Calculated distance to the site's neighbours and maximum atomic spin moment of lanthanum-doped crystals

For 10 lanthanum-doped crystals we calculated the distance to the site's neighbours and maximum atomic spin moment with PBEsol in the unnamed plane-wave code, and the results are in the table below.

| crystal | crystal structure | defect | mean distance to neighbours (Å) | max. spin moment of an atom (μB) |
|---|---|---|---|---|
| Sr2GeO4 | Ama2 | La-doped, cell of 28 atoms | 2.261 | 0.16 |
| ZrHf2TiO8 | P-42m | La-doped, cell of 48 atoms | 2.414 | 0.06 |
| LiNbO3 | R3c | La-doped, cell of 40 atoms | 2.318 | 0.47 |
| VO2 | P4_2/mnm | La-doped, cell of 24 atoms | 2.308 | 1.09 |
| ZrHfTi2O8 | Pm | La-doped, cell of 48 atoms | 2.329 | 0.40 |
| GdCo5 | P6/mmm | La-doped, cell of 36 atoms | 3.062 | 6.77 |
| SrO2 | Cmcm | La-doped, cell of 36 atoms | 2.462 | 0.47 |
| MoO3 | P2_1/c | La-doped, cell of 32 atoms | 2.339 | 0.75 |
| Ca2NbBiO6 | Amm2 | La-doped, cell of 40 atoms | 2.345 | 0.07 |
| TiO2 | I4_1/amd | La-doped, cell of 30 atoms | 2.298 | 0.17 |

Sorting by maximum atomic spin moment does not bring the distance to the site's neighbours into any recognisable order. Of all crystals in the table, La-doped GdCo5 has the largest distance to the site's neighbours (3.062 Å) and La-doped Sr2GeO4 the smallest distance to the site's neighbours (2.261 Å).